# Calculated volume per atom, bulk modulus and longitudinal speed of sound of crystals that contain oxygen

Here we have 16 crystals that contain oxygen. For each one the table gives the volume per atom, bulk modulus and longitudinal speed of sound. These are calculated values, from LDA runs in the unnamed plane-wave code.

\begin{tabular}{lrrrr}
\hline
crystal & structure & volume per atom (Å³) & bulk modulus (GPa) & longitudinal speed of sound (km/s) \\
\hline
ZrSi3O8 & Cmmm & 8.82 & 278.47 & 10.16 \\
TcO3 & ReO3 type & 12.71 & 247.38 & 9.37 \\
MoO3 & ReO3 type & 13.34 & 238.05 & 9.43 \\
MgZnAl4O8 & F-43m & 9.19 & 210.12 & 9.16 \\
ThHfSi2O8 & I-4m2 & 11.76 & 208.91 & 6.71 \\
AlInO3 & cubic perovskite & 9.63 & 208.15 & 7.15 \\
BaLaTi2O6 & Fm-3m & 11.89 & 207.44 & 7.40 \\
BaSrHf2O6 & Fm-3m & 13.74 & 183.75 & 6.36 \\
LiTa2AgO6 & R32 & 11.03 & 178.84 & 5.63 \\
ZnIn2O4 & spinel & 12.27 & 164.86 & 6.01 \\
MgZnIn4O8 & F-43m & 12.34 & 158.18 & 6.10 \\
MgO & wurtzite & 11.39 & 102.57 & 7.07 \\
Ca2WMoO8 & I-4 & 12.17 & 94.93 & 5.00 \\
Zn5CdS5O & P3m1 & 18.09 & 86.11 & 4.93 \\
Li8TiO6 & P6\_3cm & 8.96 & 85.32 & 7.98 \\
V4FeCuO12 & P-1 & 11.91 & 40.14 & 4.37 \\
\hline
\end{tabular}

Start with the extremes. ZrSi3O8 has the highest longitudinal speed of sound in the table, at 10.16 km/s. V4FeCuO12 has the lowest, at 4.37 km/s. Now compare bulk modulus and longitudinal speed of sound. Crystals with a higher bulk modulus mostly have a higher longitudinal speed of sound as well. This is a tendency, not a strict rule. Here is a case that breaks the rule. LiTa2AgO6 has a bulk modulus of 178.84 GPa, Li8TiO6 one of 85.32 GPa. So the bulk modulus is higher for LiTa2AgO6. Its longitudinal speed of sound is 5.63 km/s, though, and that is lower than 7.98 km/s for Li8TiO6. Zn5CdS5O and Li8TiO6 have nearly equal bulk modulus, 86.11 GPa and 85.32 GPa. Yet for Zn5CdS5O the longitudinal speed of sound is 4.93 km/s, and for Li8TiO6 it is 7.98 km/s. Volumes from LDA are mostly slightly too small. As a result, the densities are slightly too high. Some of these crystals exist only on paper. Calculations like these do not settle whether they can be made.